## Shear modulus and Debye temperature of crystals that contain tantalum

The following table collects shear modulus and Debye temperature for 12 crystals that contain tantalum. These are calculated values, obtained with PET-OMAD-S using UPET 0.3.1.

| crystal | shear modulus (GPa) | elastic Debye temperature (K) |
|---|---|---|
| Ta5VC6 (P-3m1) | 164.1 | 527.39 |
| Ta2Pd5Ir5 (P2/c) | 129.8 | 369.16 |
| TiTaAl2Ru4 (R-3m) | 113.9 | 460.00 |
| Ta3Ga2 (P4/mbm) | 102.4 | 354.11 |
| TaNbP2 (Cm) | 100.4 | 444.23 |
| HfTaSi (Ima2) | 94.2 | 351.13 |
| TaVAl6 (Cmmm) | 90.1 | 543.18 |
| TiTaSiC3 (C222_1) | 68.0 | 465.98 |
| Ta3NbSe6 (Pm) | 45.3 | 269.93 |
| YTaS4 (P2/c) | 30.1 | 290.12 |
| TaW5CN5 (P3m1) | 29.6 | 213.36 |
| Ta3V (Fm-3m) | 23.1 | 165.43 |

Of all the crystals listed, TaVAl6 has the highest Debye temperature, at 543.18 K. The lowest Debye temperature belongs to Ta3V, at 165.43 K. There is a tendency in the table for the Debye temperature to be higher where the shear modulus is higher.

The tendency is not without exceptions. Compare Ta2Pd5Ir5 with TaVAl6: the shear modulus of Ta2Pd5Ir5, 129.8 GPa, is higher than the 90.1 GPa of TaVAl6, and yet the Debye temperature of Ta2Pd5Ir5, 369.16 K, is lower than that of TaVAl6, 543.18 K. The same kind of exception appears for Ta3Ga2 and TiTaSiC3. Although the shear modulus of Ta3Ga2 (102.4 GPa) is higher than that of TiTaSiC3 (68.0 GPa), the Debye temperature of Ta3Ga2 (354.11 K) is lower than that of TiTaSiC3 (465.98 K). Calculations of this kind do not tell us whether all of these crystals can actually be made, and some of them exist only on paper.